Using PySCF with B3LYP, we computed the band gaps for a set of 15 crystals of three elements, listed in the table that follows. All calculations start from structures relaxed earlier with PBEsol. Mean atomic masses are included for reference. They come from the formulas, not from the calculations.

| crystal | structure | mean atomic mass (u) | band gap (eV) |
|---|---|---|---|
| LaAlO3 | P3m1 | 43 | 4.4 |
| ZrCoBi | half-Heusler | 120 | 1.9 |
| HgCdTe2 | P3m1 | 142 | 0.8 |
| Ba3PbS4 | Pm-3m | 93 | 2.8 |
| Cd2TeSe | R3m | 108 | 1.3 |
| HgCdTe2 | R3m | 142 | 0.7 |
| PbTiO3 | P4mm | 61 | 3.1 |
| PbTiO3 | Amm2 | 61 | 3.5 |
| ScCuS2 | P3m1 | 43 | 2.1 |
| CdPbTe2 | R3m | 144 | 1.7 |
| B2PN | P3m1 | 17 | 1.9 |
| CdHg2Te3 | Imm2 | 149 | 0.8 |
| ZnCdTe2 | P3m1 | 108 | 1.9 |
| CdHgS2 | P3m1 | 94 | 1.4 |
| AlIn3As4 | I-42m | 84 | 1.2 |

As a rule, though not without exceptions, a crystal with a higher mean atomic mass in this table has a smaller band gap. Compare ZrCoBi with AlIn3As4: the mean atomic mass is higher for ZrCoBi (120 u against 84 u), while the band gap is larger (1.9 eV against 1.2 eV). At the top of the range, the band gap of LaAlO3 is largest, at 4.4 eV. At the bottom sits HgCdTe2 (R3m), with 0.7 eV.